For 7 crystals of space group Cmmm, the mean nearest-neighbour distance and Fermi velocity given here were calculated with r2SCAN, using the unnamed code. The mean atomic mass is included for comparison. It follows from the formula and was not calculated.

```
crystal,mean nearest-neighbour distance (Å),mean atomic mass (u),mean Fermi velocity (×10⁵ m/s)
AgAu3,2.906,175,12.56
Cu3Ag,2.631,75,10.38
WMo,2.729,140,8.14
W3Mo,2.738,162,7.88
AgMo,2.641,102,5.98
Nb3Au,2.797,119,4.65
TiCo2Mo,2.589,65,3.57
```

Where the mean atomic mass is higher, the mean nearest-neighbour distance is mostly larger as well. For WMo (mean atomic mass 140 u, mean nearest-neighbour distance 2.729 Å) and Nb3Au (mean atomic mass 119 u, mean nearest-neighbour distance 2.797 Å), the tendency fails: the higher mean atomic mass belongs to WMo, yet its mean nearest-neighbour distance is smaller. At 2.906 Å, the mean nearest-neighbour distance of AgAu3 is the largest listed here. The smallest value, 2.589 Å, is that of TiCo2Mo.